Calculations with r2SCAN+D3(BJ)-ATM, carried out in the unnamed plane-wave code, provide the surface energy, ionisation energy and minimum direct gap of the 12 films with (001) faces listed below.

| crystal | crystal structure | film | surface energy (J/m²) | ionisation energy (eV) | minimum direct gap (eV) |
|---|---|---|---|---|---|
| ScN(001) | rock salt | 11.3 Å | 1.58 | 3.66 | 0.37 |
| YSc2N3(001) | Cmcm | 4.7 Å | 1.29 | 3.18 | 1.04 |
| LaBiO4(001) | C2/c | 6.2 Å | 1.17 | 5.66 | 1.35 |
| ScVO4(001) | I4_1/a | 10.6 Å | 0.86 | 8.12 | 2.78 |
| Mg4Zn3O7(001) | C2/m | 13.4 Å | 1.69 | 5.50 | 2.91 |
| NbGaO4(001) | P2/c | 9.9 Å | 1.56 | 7.23 | 3.06 |
| SiGeN2O(001) | P2_1 | 14.4 Å | 1.80 | 6.70 | 3.50 |
| LaScO3(001) | Pnma | 11.3 Å | 1.47 | 5.80 | 4.14 |
| ThGeO4(001) | I4_1/a | 5.7 Å | 1.20 | 6.89 | 4.43 |
| TaAlO4(001) | C2/m | 12.3 Å | 1.06 | 7.16 | 4.51 |
| Li2TiF6(001) | P4_2/mnm | 9.1 Å | 0.40 | 8.85 | 5.25 |
| CaSO4(001) | Cmcm | 10.5 Å | 0.53 | 7.45 | 6.96 |

The highest surface energy in the table belongs to SiGeN2O(001) (1.80 J/m²). The lowest belongs to Li2TiF6(001) (0.40 J/m²). The ionisation energy tends to decrease as the surface energy increases. Crystals whose surface energy is higher mostly show a lower ionisation energy. One exception is SiGeN2O(001), compared with YSc2N3(001). Although the surface energy of SiGeN2O(001) is higher (1.80 J/m² against 1.29 J/m²), its ionisation energy (6.70 eV) is higher than that of YSc2N3(001) (3.18 eV). A further exception concerns NbGaO4(001) and LaBiO4(001): NbGaO4(001) has the higher surface energy (1.56 J/m² against 1.17 J/m²), yet its ionisation energy (7.23 eV) is higher than that of LaBiO4(001) (5.66 eV).